This table gives the maximum atomic spin moment, density of states near the Fermi level and outward shift of the neighbours of 7 point defects in crystals that contain cobalt. The values are results of calculations with LDA in the unnamed code.

<table>
<tr><th>crystal</th><th>crystal structure</th><th>defect</th><th>max. spin moment of an atom (μB)</th><th>DOS within 0.4 eV of the Fermi level (states/eV per atom)</th><th>mean outward shift of neighbours (Å)</th></tr>
<tr><td>MnCoNi3Pt3</td><td>P-4m2</td><td>Pt-on-Ni antisite (next to 2 Co, 2 Mn, 2 Ni and 6 Pt), cell of 32 atoms</td><td>2.8</td><td>1.3</td><td>0.041</td></tr>
<tr><td>Fe3CoNi8</td><td>P2/m</td><td>Ni vacancy (site 5 of 5), cell of 23 atoms</td><td>2.7</td><td>0.9</td><td>-0.029</td></tr>
<tr><td>Fe3CoNiPt</td><td>P3m1</td><td>Ni vacancy, cell of 35 atoms</td><td>2.6</td><td>1.0</td><td>-0.054</td></tr>
<tr><td>CoO</td><td>R-3m</td><td>O vacancy, cell of 27 atoms</td><td>2.1</td><td>0.9</td><td>-0.135</td></tr>
<tr><td>Co</td><td>fcc</td><td>Co vacancy, cell of 26 atoms</td><td>1.7</td><td>1.2</td><td>-0.006</td></tr>
<tr><td>Fe3CoB2</td><td>Fmm2</td><td>Fe vacancy (next to 4 B, 3 Co and 8 Fe), +1.6% biaxial strain in the (010) plane, cell of 23 atoms</td><td>1.6</td><td>1.0</td><td>-0.030</td></tr>
<tr><td>Ti4Co7Ge6</td><td>Im-3m</td><td>Co-on-Ti antisite, cell of 34 atoms</td><td>0.8</td><td>0.7</td><td>-0.057</td></tr>
</table>

Of all entries, the Pt-on-Ni antisite in MnCoNi3Pt3 has the largest outward shift of the neighbours (0.041 Å). At the other end stands the O vacancy in CoO, with -0.135 Å. A trend is visible. Crystals with a larger outward shift of the neighbours mostly show a higher density of states near the Fermi level. The Ni vacancy in Fe3CoNi8 is an exception. Its outward shift of the neighbours is larger than that of the Ni vacancy in Fe3CoNiPt (-0.029 Å against -0.054 Å). Yet its density of states near the Fermi level, 0.9 states/eV per atom, is lower than that of the Ni vacancy in Fe3CoNiPt, 1.0 states/eV per atom.